## The band gaps of crystals of space group I4_1/amd that contain oxygen

Using VASP 6.6.1 with LAK, the band gaps were calculated for 6 crystals of space group I4_1/amd that contain oxygen, and the results are gathered in the table. The geometries were taken from an earlier relaxation carried out with PBEsol. Unlike the other columns, the mean atomic mass comes from the formula alone rather than from the calculations.

\begin{tabular}{lrr}
\hline
crystal & band gap (eV) & mean atomic mass (u) \\
\hline
MgCrO4 & 2.254 & 23 \\
CaCrO4 & 2.522 & 26 \\
SrCrO4 & 2.658 & 34 \\
GeO2 & 3.345 & 35 \\
CrCdO4 & 2.468 & 38 \\
HfO2 & 5.280 & 70 \\
\hline
\end{tabular}

Among these crystals, HfO2 has the largest band gap at 5.280 eV, while MgCrO4 has the smallest at 2.254 eV. The band gap and the mean atomic mass tend to rise together, with a larger band gap generally accompanied by a higher mean atomic mass. SrCrO4 does not fit this tendency: its band gap is larger than that of CrCdO4 (2.658 eV against 2.468 eV), yet its mean atomic mass is lower (34 u against 38 u). When a single element is replaced by the next heavier member of its group, the band gap increases each time (MgCrO4 2.254 eV, CaCrO4 2.522 eV, SrCrO4 2.658 eV).